For each of 12 films that contain vanadium, the net spin moment per atom and density of states near the Fermi level were calculated with LDA, using SIESTA, and are entered in the table. Before these runs the structures were relaxed with a different method, PBEsol.

```
crystal,crystal structure,film,net moment per atom (μB),DOS within 0.2 eV of the Fermi level (states/eV per atom)
Zr2VN3(010),Immm,6.7 Å,0.00,0.484
VNi3Rh5(100),–,"8 Å, Ni at the surface",0.01,1.582
V2MnFe(110),P4/mmm,6.0 Å,0.08,1.107
V4GaS8(001),F-43m,14.4 Å,0.09,0.679
VAl3(100),I4/mmm,7.5 Å,0.10,0.717
NbVN2(11-20),P-6m2,8.5 Å,0.11,0.516
V2AlGa4(100),–,"9 Å, Al at the surface",0.13,0.590
HfVO4(100),Cmmm,13.1 Å,0.17,0.236
VPtSi(110),half-Heusler,6.1 Å,0.21,0.904
VO2(100),P4_2/mnm,9.1 Å,0.33,0.472
VMnO4(100),Cmmm,9.4 Å,0.55,0.486
ScVSn2(100),Pmn2_1,4.2 Å,0.67,1.015
```

Between the net spin moment per atom and the density of states near the Fermi level there is no clear connection in this set. For the 3 entries that contain oxygen, the mean net spin moment per atom comes to 0.35 μB, against 0.16 μB for the others. The largest net spin moment per atom in the table is that of ScVSn2(100) (0.67 μB), the smallest that of Zr2VN3(010) (0.00 μB).